Table of crystals that contain aluminium: minimum direct gaps

With PBE+D3(BJ) in GPAW 26.7.0, the minimum direct gaps were calculated for 9 crystals that contain aluminium. The results are listed in the table. The crystal structures were relaxed beforehand with PBEsol. This is a different method. The mean atomic mass was not calculated here. It is given by the chemical formula alone.

```
crystal          minimum direct gap (eV)  mean atomic mass (u)
GaAlN2 (R-3m)                       2.91                    31
Mg3Al2N4 (C2/c)                     2.83                    20
AlNO4 (P3_221)                      5.67                    17
Al2O3 (R3m)                         4.20                    20
AlIn2P3 (Imm2)                      1.42                    58
AlGaIn2S6 (Cm)                      1.66                    52
Al5GaAs6 (P3m1)                     1.36                    55
AlGa2Sb3 (Imm2)                     0.53                    89
Al2O3 (Pbcn)                        5.60                    20
```

Of all entries, the minimum direct gap of AlNO4 is largest (5.67 eV). That of AlGa2Sb3 is smallest (0.53 eV). In most cases, a higher mean atomic mass goes with a smaller minimum direct gap. Exceptions may occur. Against this tendency, the minimum direct gap of GaAlN2 (2.91 eV) is larger than that of Mg3Al2N4 (2.83 eV), although GaAlN2 has a higher mean atomic mass (31 u against 20 u).